# Computed band gaps for crystals that contain nitrogen

Calculations with r2SCAN+D3(BJ), run in GPAW, provide the band gaps of the 10 crystals that contain nitrogen below. The geometries rest on a prior relaxation with PBE+D3(BJ), a different method from the one used for the values. Unlike the other columns, the mean atomic mass follows directly from the formula, not from the calculations.

```
crystal	structure	mean atomic mass (u)	band gap (eV)
AlB3N4	Pmm2	14	2.883
LiH2N	P-42_1m	6	4.494
AlBSbN	P-6m2	43	0.153
LiH2N	P4_2/ncm	6	4.051
SiGeN2	P3m1	32	1.692
AlB5N6	P-6m2	14	2.992
GaN	zinc blende	42	2.242
AlBAsN	P-6m2	32	0.837
GaN	P6_3mc	42	1.767
ZnSiN2	R3m	30	1.128
```

Of all entries, LiH2N (P-42_1m) has the largest band gap (4.494 eV) and AlBSbN the smallest band gap (0.153 eV). The mean atomic mass and the band gap mostly run in opposite directions: a higher mean atomic mass usually comes with a smaller band gap. One exception involves GaN (zinc blende) and ZnSiN2. The mean atomic mass of GaN (zinc blende) (42 u) exceeds that of ZnSiN2 (30 u), while its band gap (2.242 eV) is larger than that of ZnSiN2 (1.128 eV).